**The Fermi velocity and density of states near the Fermi level of crystals that contain copper**

Using GPAW and PBE, we calculated the Fermi velocity and density of states near the Fermi level for 11 crystals that contain copper, and the table shows the results. The structures themselves were not relaxed in these calculations. That step had been done earlier with r2SCAN. The mean atomic mass is not a calculated result. It follows directly from each crystal's formula.

```
crystal,structure,mean atomic mass (u),mean Fermi velocity (×10⁵ m/s),DOS within 0.2 eV of the Fermi level (states/eV per atom)
CuAu,P4/mmm,130.26,11.0,0.31
InCu,CsCl type,89.18,11.2,0.39
CuAgAuSn,P3m1,121.77,9.1,0.39
CuPt,R-3m,129.31,7.4,0.43
TiCuRuW,P4mm,99.08,3.7,0.47
Cu2AuSb,F-43m,111.46,5.6,0.47
Zr2Cu,I4/mmm,82.00,4.0,0.61
TiCuIrW,P4mm,121.87,2.5,0.73
TiCuRhW,P4mm,99.54,2.7,0.76
TiCuPtW,P4mm,122.58,2.1,1.02
Ti2AlCu,Cmmm,46.57,3.0,1.05
```

There is a clear tendency here for a higher density of states near the Fermi level to come with a lower Fermi velocity. Not every crystal fits. Ti2AlCu has a density of states near the Fermi level of 1.05 states/eV per atom and TiCuIrW one of 0.73 states/eV per atom, so the density of states near the Fermi level of Ti2AlCu is higher. Yet the Fermi velocity of Ti2AlCu is higher: 3.0 ×10⁵ m/s against 2.5 ×10⁵ m/s. Ti2AlCu has the highest density of states near the Fermi level in the table, at 1.05 states/eV per atom, and CuAu the lowest, at 0.31 states/eV per atom.